# Calculated density and volume per atom of crystals that contain oxygen

This entry collects density and volume per atom for 15 crystals that contain oxygen. The values come from PBE calculations carried out in VASP 6.6.1. Unlike the other columns, the mean atomic mass is fixed by the formula and was not calculated.

<table>
<tr><th>crystal</th><th>structure</th><th>mean atomic mass (u)</th><th>density (g/cm³)</th><th>volume per atom (Å³)</th></tr>
<tr><td>Sb2TeO2</td><td>P1</td><td>81</td><td>6.5</td><td>20.7</td></tr>
<tr><td>CuO</td><td>Cccm</td><td>40</td><td>5.9</td><td>11.2</td></tr>
<tr><td>MnO</td><td>R-3m</td><td>35</td><td>5.1</td><td>11.5</td></tr>
<tr><td>In3O2</td><td>R-3m</td><td>75</td><td>6.5</td><td>19.3</td></tr>
<tr><td>CdH2O2</td><td>I4/mmm</td><td>29</td><td>6.5</td><td>7.5</td></tr>
<tr><td>Cd2TeO</td><td>I4/mmm</td><td>92</td><td>7.6</td><td>20.1</td></tr>
<tr><td>SrZrO2</td><td>Cmmm</td><td>53</td><td>5.4</td><td>16.1</td></tr>
<tr><td>Tl3O2</td><td>R-3c</td><td>129</td><td>8.4</td><td>25.5</td></tr>
<tr><td>BaTiO3</td><td>Amm2</td><td>47</td><td>5.7</td><td>13.5</td></tr>
<tr><td>La2O</td><td>P4/nmm</td><td>98</td><td>5.7</td><td>28.6</td></tr>
<tr><td>PdTeSe2O</td><td>P4/mmm</td><td>82</td><td>6.8</td><td>20.0</td></tr>
<tr><td>SiO3</td><td>I4/mmm</td><td>19</td><td>3.7</td><td>8.5</td></tr>
<tr><td>TaAlO3</td><td>R-3c</td><td>51</td><td>7.2</td><td>11.8</td></tr>
<tr><td>Li3O</td><td>Fdd2</td><td>9</td><td>1.2</td><td>12.4</td></tr>
<tr><td>MgZr2O3</td><td>I4/mmm</td><td>42</td><td>4.6</td><td>15.4</td></tr>
</table>

In terms of volume per atom, La2O comes top with 28.6 Å³ and CdH2O2 bottom with 7.5 Å³. Where the mean atomic mass is higher, the volume per atom is usually larger too, although the relation is not strict. Compare CuO and Li3O: the mean atomic mass is higher for CuO (40 u as opposed to 9 u), yet the volume per atom of CuO is smaller, at 11.2 Å³ against 12.4 Å³.

With PBE, calculated volumes are typically slightly above measured values, and the densities correspondingly slightly below.